## A table of Young's modulus and effective hole mass for crystals of three elements

The table lists Young's modulus and effective hole mass for 7 crystals of three elements. All values were obtained from PBE calculations in SIESTA.

\begin{tabular}{lrr}
\hline
crystal & Young's modulus (GPa) & hole mass (mₑ) \\
\hline
B2PN (R3m) & 419.9 & 0.305 \\
HfZnO3 (R3c) & 217.0 & 2.362 \\
SrPbO2 (P4/mmm) & 123.1 & 0.131 \\
Al2SbAs (R3m) & 83.9 & 0.188 \\
KAuO2 (P2\_1/c) & 69.2 & 1.492 \\
Li2PtH4 (I4/mmm) & 40.9 & 1.255 \\
LaH2F (P4/mmm) & 34.6 & 0.583 \\
\hline
\end{tabular}

Within this table, Young's modulus gives little indication of effective hole mass. On average, effective hole mass is 1.328 mₑ for the 3 crystals that contain oxygen and 0.583 mₑ for the rest. With 2.362 mₑ, the effective hole mass of HfZnO3 is the largest in the set. At the other end, SrPbO2 has 0.131 mₑ.